**Density and volume per atom of crystals with the zinc-blende structure**

Below are density and volume per atom for 12 crystals with the zinc-blende structure. These are calculated values, obtained with HSE06 in VASP 6.6.1. Mean atomic masses are given from the formula and are not calculation results.

| crystal | density (g/cm³) | mean atomic mass (u) | volume per atom (Å³) |
|---|---|---|---|
| LiH | 0.7 | 4.0 | 9.69 |
| NiO | 5.6 | 37.3 | 10.99 |
| GaN | 6.1 | 41.9 | 11.36 |
| GaF | 3.2 | 44.4 | 22.90 |
| GaP | 4.1 | 50.3 | 20.36 |
| AlAs | 3.7 | 51.0 | 22.87 |
| CsH | 2.6 | 67.0 | 42.70 |
| AgCl | 4.3 | 71.7 | 27.65 |
| ZnSe | 5.2 | 72.2 | 23.17 |
| CuI | 5.6 | 95.2 | 28.33 |
| WC | 12.8 | 97.9 | 12.66 |
| AuW | 13.2 | 190.4 | 23.94 |

The largest volume per atom is found for CsH, with 42.70 Å³. The smallest is found for LiH, with 9.69 Å³. Crystals with a higher mean atomic mass mostly have a larger volume per atom as well. The tendency does not hold for WC and CsH. Here WC has the higher mean atomic mass, 97.9 u against 67.0 u, but a smaller volume per atom, 12.66 Å³ against 42.70 Å³.